Crystals that contain tungsten: mean nearest-neighbour distance, density and formation energy

This table gives 14 crystals that contain tungsten and their mean nearest-neighbour distance, density and formation energy. All values come from r2SCAN calculations run in VASP 6.6.1.

```
crystal     structure  mean nearest-neighbour distance (Å)  density (g/cm³)  formation energy (eV/atom)
WMo2Sn6          C222                               2.8991           10.298                       0.340
Ta3Nb4W2Mo       Amm2                               2.7715           13.251                      -0.046
TaReW2          F-43m                               2.7526           19.000                      -0.176
RuW              Amm2                               2.6680           15.911                       0.089
TaCo3Ru3W        P4mm                               2.5873           13.492                      -0.011
W2B            I4/mcm                               2.3840           17.034                      -0.257
Ta2WCN2         P-6m2                               2.1879           15.009                      -0.753
TaWMo2N4         Pmm2                               2.1714           12.305                      -0.611
Ba2SrWO6          R-3                               2.1385            6.697                      -3.024
W2C              Pnnm                               2.1150           16.835                      -0.025
WMoSO3           Amm2                               2.0364            7.813                      -1.520
TaW5N6           P3m1                               1.9858           13.701                      -0.238
Zn5CdW2N8          P1                               1.9458            7.495                      -0.377
Mg4WSiO8         P3m1                               1.8488            4.701                      -2.572
```

WMo2Sn6 has the highest formation energy in the table (0.340 eV/atom). The lowest belongs to Ba2SrWO6 (-3.024 eV/atom). The formation energy and the mean nearest-neighbour distance tend to rise together. A higher formation energy usually goes with a larger mean nearest-neighbour distance. Compare W2C and W2B. The formation energy is -0.025 eV/atom for W2C and -0.257 eV/atom for W2B. The mean nearest-neighbour distance is 2.1150 Å for W2C and 2.3840 Å for W2B. So W2C has the higher formation energy but the smaller mean nearest-neighbour distance. TaW5N6 and Ta2WCN2 likewise depart from the pattern. Although TaW5N6 has a higher formation energy (-0.238 eV/atom versus -0.753 eV/atom), its mean nearest-neighbour distance is smaller (1.9858 Å versus 2.1879 Å). The table holds 3 crystals that contain oxygen. The mean formation energy is -2.372 eV/atom for these and -0.188 eV/atom for the rest. Calculations of this kind do not show whether all of these crystals can be made. Some of them exist only on paper.